For 8 crystals of space group Pm that contain germanium, the table shows the density of states at the Fermi level and formation energy. These were obtained from PBE calculations in VASP. The mean atomic mass in the table was not calculated. It is taken from the formula.

```
crystal      DOS at the Fermi level (states/eV per atom)  formation energy (eV/atom)  mean atomic mass (u)
Ni3PtSi3Ge                                         0.316                       -0.49                  66.0
PtIr3Si3Ge                                         0.238                       -0.63                 116.1
Ti3NbSi2Ge2                                        0.638                       -0.44                  54.7
Ge3Sn2Pb3                                          0.180                        0.19                 134.6
Co3PtSi3Ge                                         0.315                       -0.50                  66.1
Ti3PtSi3Ge                                         0.691                       -0.45                  61.9
Ni3PtGe4                                           0.364                       -0.35                  82.7
Ge3Sn2C3                                           0.360                        0.71                  61.4
```

The density of states at the Fermi level of Ti3PtSi3Ge is 0.691 states/eV per atom, the highest in the table. The density of states at the Fermi level of Ge3Sn2Pb3 is 0.180 states/eV per atom, the lowest. The table shows an inverse link. A higher mean atomic mass mostly comes with a lower density of states at the Fermi level. Ni3PtGe4 and Ni3PtSi3Ge go against this tendency. The mean atomic mass of Ni3PtGe4 is higher, 82.7 u against 66.0 u. Yet its density of states at the Fermi level is higher, 0.364 states/eV per atom against 0.316 states/eV per atom. Ti3PtSi3Ge and Ge3Sn2C3 are close in mean atomic mass (61.9 u, 61.4 u). They differ clearly in density of states at the Fermi level (0.691 states/eV per atom, 0.360 states/eV per atom).